### Elastic constant C11, mean nearest-neighbour distance and elastic constant C44 of crystals that contain germanium, computed values

All elastic constant C11, mean nearest-neighbour distance and elastic constant C44 values for the 10 crystals that contain germanium below were calculated in the unnamed code at the HSE06 level.

```
crystal           structure  C11 (GPa)  mean nearest-neighbour distance (Å)  C44 (GPa)
Mo3Ge                 Pm-3n        493                                2.528        123
NbRuGe                P-6m2        429                                2.589         72
CaGeO3     cubic perovskite        361                                2.020        149
RuGe2                I4/mcm        308                                2.540         85
FeCo2Ge             Heusler        292                                2.476        137
ZrNiGe         half-Heusler        271                                2.530         92
TiPtGe         half-Heusler        239                                2.568         95
SrCuAuGe2             I-4m2        143                                2.703         45
SrZnCuGe2             I-4m2        137                                2.691         57
Ba6SiGeO2            P4/mmm         82                                2.903         28
```

There is a general tendency for the mean nearest-neighbour distance to be smaller in crystals whose elastic constant C44 is higher. TiPtGe and RuGe2 go against this: TiPtGe has the higher elastic constant C44 of the two (95 GPa against 85 GPa), yet its mean nearest-neighbour distance is larger (2.568 Å against 2.540 Å). At one end of the range stands Ba6SiGeO2, whose mean nearest-neighbour distance of 2.903 Å is the largest in the table, and at the other end CaGeO3, with 2.020 Å.

The calculations do not establish that each of these crystals can be made, and some of them have so far existed only on paper.